Here we look at 9 crystals of space group P4/mmm. The table shows their density, longitudinal speed of sound and Debye temperature. We calculated these values with MACE-MPA-0, using MACE.

| crystal | density (g/cm³) | longitudinal speed of sound (km/s) | elastic Debye temperature (K) |
|---|---|---|---|
| KTlI2 | 5.13 | 2.1 | 110.0 |
| Cs2GaAuI6 | 5.17 | 2.3 | 118.8 |
| Cu2AgAuSn2 | 9.83 | 3.1 | 168.0 |
| LaSn2Pb | 8.44 | 3.1 | 176.6 |
| MnNi6Pd5 | 9.93 | 5.1 | 367.5 |
| BaHf2SnO6 | 8.08 | 5.8 | 421.1 |
| BaSrRu2O6 | 6.68 | 6.0 | 422.2 |
| SrCaRu2O6 | 5.70 | 6.4 | 422.6 |
| Hf3NbO8 | 9.67 | 6.4 | 490.0 |

Now compare the longitudinal speed of sound with the Debye temperature. Crystals with a higher longitudinal speed of sound mostly have a higher Debye temperature as well. This is a tendency, not a strict rule. Let us compare averages. The 4 crystals that contain oxygen have a mean longitudinal speed of sound of 6.2 km/s. The rest have a mean longitudinal speed of sound of 3.1 km/s.